For 15 crystals that contain lead, the shear modulus, bulk modulus and density were calculated with PET-MAD-S 1.6, using UPET. The values are given in the table below.

| crystal | shear modulus (GPa) | bulk modulus (GPa) | density (g/cm³) |
|---|---|---|---|
| Hg3PbS4 (P-43m) | 4 | 49.7 | 6.878 |
| HgPbF3 (R3c) | 10 | 44.9 | 8.868 |
| CdPbTe2 (Pmn2_1) | 12 | 36.0 | 7.298 |
| Ge2SnPb3 (P3m1) | 17 | 42.1 | 7.196 |
| MgPbAsP (R3m) | 19 | 47.3 | 5.013 |
| Pb6Te5Se (P2/m) | 21 | 39.6 | 7.926 |
| Sn2Pb2Te3Se (C2/m) | 21 | 40.4 | 7.111 |
| WMoPb2O8 (I-4) | 23 | 72.4 | 7.614 |
| Si4Ge4SnPb3 (P1) | 25 | 54.8 | 5.942 |
| Pb2SeS (P4/mmm) | 25 | 52.1 | 7.745 |
| SrAl3Ge3Pb2H3 (R3) | 25 | 39.2 | 5.589 |
| Pb12TeSeS10 (C2/m) | 26 | 53.4 | 7.539 |
| Si8Ge6Sn3Pb3 (Pm) | 31 | 58.9 | 5.210 |
| Co2PtPbO4 (P2/m) | 80 | 196.3 | 10.667 |
| Si3PbC4 (Pmm2) | 136 | 190.3 | 5.842 |

- Of the crystals listed, Co2PtPbO4 has the highest bulk modulus, at 196.3 GPa, and CdPbTe2 the lowest, at 36.0 GPa.
- As a rule, the crystals with the higher shear modulus are also those with the higher bulk modulus.
- This does not hold for SrAl3Ge3Pb2H3 and Hg3PbS4. The shear modulus of SrAl3Ge3Pb2H3 is higher (25 GPa against 4 GPa), but its bulk modulus is lower (39.2 GPa against 49.7 GPa).
- Another deviation is observed for Pb6Te5Se relative to HgPbF3. The shear modulus of Pb6Te5Se is higher (21 GPa versus 10 GPa), whereas the bulk modulus of Pb6Te5Se, at 39.6 GPa, is lower than that of HgPbF3, at 44.9 GPa.